# Crystals of three elements: mean nearest-neighbour distance and maximum zone-centre phonon frequency without LO shift

Each of the 8 crystals of three elements in this table has its mean nearest-neighbour distance and maximum zone-centre phonon frequency without LO shift given, calculated with PET-MAD-S 1.6 in UPET 0.3.1.

```
crystal      structure  mean nearest-neighbour distance (Å)  max. phonon at Γ, no LO shift (cm⁻¹)
YAlO3             R-3c                                1.961                                 774.5
PtSnO2            R-3m                                2.072                                 483.2
Si2Sn3C3          P3m1                                2.171                                 642.5
LiTaS2        P6_3/mmc                                2.319                                 581.5
Pd8PI              P-4                                2.385                                 321.4
MgHgSe2           P3m1                                2.614                                 271.7
ZnHgP     half-Heusler                                2.707                                  96.0
Y4Te2Se           R-3m                                3.000                                 193.6
```

Crystals with a larger mean nearest-neighbour distance mostly have a lower maximum zone-centre phonon frequency without LO shift. PtSnO2 and Si2Sn3C3 are one counterexample. The mean nearest-neighbour distance of Si2Sn3C3 (2.171 Å) is larger than that of PtSnO2 (2.072 Å), but the maximum zone-centre phonon frequency without LO shift of Si2Sn3C3 (642.5 cm⁻¹) is higher than that of PtSnO2 (483.2 cm⁻¹). The mean nearest-neighbour distance ranges from 1.961 Å for YAlO3 up to 3.000 Å for Y4Te2Se.